Results for crystals that contain zirconium: band gaps

For 18 crystals that contain zirconium, the band gaps were calculated with PBE using GPAW 26.7.0 and are given below. All structures had been relaxed with r2SCAN prior to these calculations. The column of mean atomic mass is derived from the formula alone.

| crystal | structure | mean atomic mass (u) | band gap (eV) |
|---|---|---|---|
| ZrTi3O8 | P-4m2 | 30.2 | 2.109 |
| ZrSiO4 | P-4m2 | 30.6 | 2.251 |
| ZrSiO4 | P4/nbm | 30.6 | 3.369 |
| Zr2TiGeO8 | Cm | 35.9 | 3.000 |
| ZrSiGe2O6 | Amm2 | 36.1 | 2.600 |
| ZrO2 | Pnma | 41.1 | 4.042 |
| ZrO2 | Pbcn | 41.1 | 4.136 |
| NaLaZr2O6 | P4/mmm | 44.0 | 3.191 |
| ZrAl2PbO6 | P4/mmm | 44.8 | 1.771 |
| ZrC | P6_3mc | 51.6 | 0.581 |
| ZrTi2Pb3O9 | Cmmm | 63.5 | 1.978 |
| ZrHfTi2Si4Ge4 | P2 | 64.0 | 0.000 |
| Zr2Pb4Sb2O13 | Imm2 | 69.7 | 1.552 |
| Zr3HfSe8 | P1 | 90.3 | 0.394 |
| Zr3HfSe8 | P-43m | 90.3 | 0.506 |
| ZrW3Si4Ge | Cm | 92.0 | 0.000 |
| Zr2W3Si4 | C2/m | 94.0 | 0.000 |
| Zr2Au | I4/mmm | 126.5 | 0.000 |

With similar mean atomic masses of 63.5 u and 64.0 u, ZrTi2Pb3O9 and ZrHfTi2Si4Ge4 still differ markedly in band gap: 1.978 eV against 0.000 eV. In most cases, the band gap is smaller where the mean atomic mass is higher. The trend does not hold for ZrO2 (Pnma) and ZrTi3O8. Although the mean atomic mass of ZrO2 (Pnma) is higher (41.1 u versus 30.2 u), its band gap, 4.042 eV, is larger than that of ZrTi3O8, 2.109 eV. The mean band gap is 2.727 eV among the 11 crystals that contain oxygen and 0.212 eV among the others.

Band gaps calculated with PBE are usually smaller than measured values.